The volume per atom and density of crystals that contain niobium

For this comparison I took 10 crystals that contain niobium and calculated their volume per atom and density with SevenNet-l3i5, using SevenNet. Unlike the other values, the mean atomic mass comes straight from the chemical formula.

```
crystal    structure  mean atomic mass (u)  volume per atom (Å³)  density (g/cm³)
LiNbH3O          P-1                 19.81                10.534            3.123
NbSi3C4         P3m1                 28.15                11.361            4.115
NbV2B6          R-3m                 28.85                 8.468            5.657
NbSiC2         P-4m2                 36.25                12.370            4.867
HfTi2NbO8      P-4m2                 41.26                10.708            6.398
Ba2NbFeO6      Fm-3m                 51.94                13.840            6.232
NbMoCN        P4/mmm                 53.72                10.786            8.270
Ti3NbCo8         R3m                 59.00                12.370            7.920
BaNb2PbO6     P4/mmm                 62.63                14.145            7.353
TiNb3Ru5W         Pm                101.58                15.770           10.696
```

I see a general tendency for the mean atomic mass to be higher when the density is higher. It is a tendency, not a law. NbMoCN and BaNb2PbO6 break the pattern. With 8.270 g/cm³, NbMoCN has the higher density (against 7.353 g/cm³ for BaNb2PbO6), while its mean atomic mass of 53.72 u is lower than the 62.63 u of BaNb2PbO6. Why is BaNb2PbO6 less dense than NbMoCN when its atoms weigh more? They are spread out more, at 14.145 Å³ per atom compared with 10.786 Å³. Density is simply the mean atomic mass divided by the volume per atom, and here the volume wins. If I separate the 3 crystals that contain titanium from the others, their mean density comes to 8.338 g/cm³, compared with 5.660 g/cm³.